## Crystals of space group P-42m: elastic constant C12, Young's modulus, elastic constant C33 and lattice parameter a

The table lists the elastic constant C12, Young's modulus, elastic constant C33 and lattice parameter a of 8 crystals of space group P-42m, calculated with PET-MAD-S 1.6 in UPET 0.3.1.

| crystal | C12 (GPa) | Young's modulus (GPa) | C33 (GPa) | a (Å) |
|---|---|---|---|---|
| Cu2AuAsTe4 | 48.4 | 31.0 | 63.43 | 6.09 |
| Al4Sb2AsP | 45.1 | 86.4 | 93.35 | 5.86 |
| Ga4Sb2AsP | 41.7 | 90.4 | 92.40 | 5.83 |
| In4As2PN | 60.0 | 76.5 | 99.35 | 5.76 |
| MgZn2CdS4 | 56.6 | 66.3 | 89.94 | 5.55 |
| Si14GeC | 64.9 | 155.1 | 159.64 | 5.31 |
| B4Sb2AsP | 75.1 | 247.5 | 242.55 | 4.93 |
| YGa6InN8 | 135.5 | 201.7 | 231.14 | 4.66 |

Elastic constant C12 and lattice parameter a mostly move in opposite directions in this set. The trend does not hold for Cu2AuAsTe4 compared with Ga4Sb2AsP. With an elastic constant C12 of 48.4 GPa against 41.7 GPa, Cu2AuAsTe4 still has the larger lattice parameter a, 6.09 Å against 5.83 Å. YGa6InN8 has the highest elastic constant C12 in the table (135.5 GPa), and Ga4Sb2AsP has the lowest elastic constant C12 (41.7 GPa).